## Table of shear modulus and longitudinal speed of sound for crystals that contain silicon

This exercise uses calculated data for 12 crystals that contain silicon. The table gives shear modulus and longitudinal speed of sound, obtained with PET-OMat-S in UPET 0.3.1.

| crystal | structure | shear modulus (GPa) | longitudinal speed of sound (km/s) |
|---|---|---|---|
| Mo6SiGe | F4_132 | 116.94 | 6.4 |
| AlFe2Si | Heusler | 113.48 | 7.5 |
| Al3Mo3SiGe2 | C2 | 98.30 | 6.6 |
| FeRuSi4 | P4/mmm | 94.73 | 7.3 |
| Si5SnN8 | Pm | 88.00 | 8.8 |
| Co3IrSi3Ge | R3 | 83.87 | 5.9 |
| TiNbSi2 | Pmm2 | 60.78 | 6.5 |
| Pt4Si3Ge | P2_1 | 55.68 | 4.3 |
| VNi2PtSi4 | Pm | 46.43 | 5.6 |
| CoNiPtSi6 | Imm2 | 42.92 | 5.9 |
| Ti2NiRuSi2 | R-3m | 42.13 | 6.0 |
| ZnSiSbAs | Pc | 32.99 | 4.6 |

The shear modulus and the longitudinal speed of sound go roughly hand in hand here. A higher shear modulus generally comes with a higher longitudinal speed of sound. An example against the trend is Mo6SiGe compared with Si5SnN8. With 116.94 GPa against 88.00 GPa, Mo6SiGe has the higher shear modulus. Its longitudinal speed of sound, however, is lower: 6.4 km/s against 8.8 km/s. The highest shear modulus in the table belongs to Mo6SiGe, at 116.94 GPa. The lowest belongs to ZnSiSbAs, at 32.99 GPa. We now average the shear modulus over two groups. For the 3 crystals that contain nickel, the mean is 43.83 GPa. For all others it is 82.75 GPa.